The surface energy, mean nearest-neighbour distance and work function reported here for 13 films with (001) faces are calculated values. They were obtained with GPAW, using PBE.

```
crystal       crystal structure    film  surface energy (J/m²)  mean nearest-neighbour distance (Å)  work function (eV)
BaSn(001)                  Cmcm   7.1 Å                    0.5                               3.2960               2.782
Al2Ga(001)               I4/mmm   5.9 Å                    1.0                               2.9241               4.322
Ag(001)                     fcc  10.4 Å                    0.8                               2.9064               4.292
Cu(001)                     fcc   5.4 Å                    1.4                               2.5442               4.622
MoGe(001)                 P2_13  10.0 Å                    1.7                               2.5354               4.216
TaAsP(001)                 P2/m  20.0 Å                    2.1                               2.5153               3.806
TiSi2(001)                 Cmcm  12.5 Å                    1.5                               2.4863               4.415
PdSe2(001)                 Pa-3  12.4 Å                    0.2                               2.4773               4.872
TiSi(001)                  Pnma   5.0 Å                    2.4                               2.4755               4.298
GaCo2As(001)               P2_1   9.4 Å                    1.1                               2.3508               4.494
Fe2SiGe(001)               P2_1   4.6 Å                    1.4                               2.3464               4.472
CoSi(001)                 P2_13   4.4 Å                    1.9                               2.2932               4.634
CoB(001)                   Pnma   5.9 Å                    3.0                               1.8890               5.083
```

In general, a larger mean nearest-neighbour distance is accompanied by a smaller work function. An exception to this trend is Cu(001): its mean nearest-neighbour distance is larger than that of TiSi(001) (2.5442 Å vs 2.4755 Å), yet its work function is larger (4.622 eV vs 4.298 eV).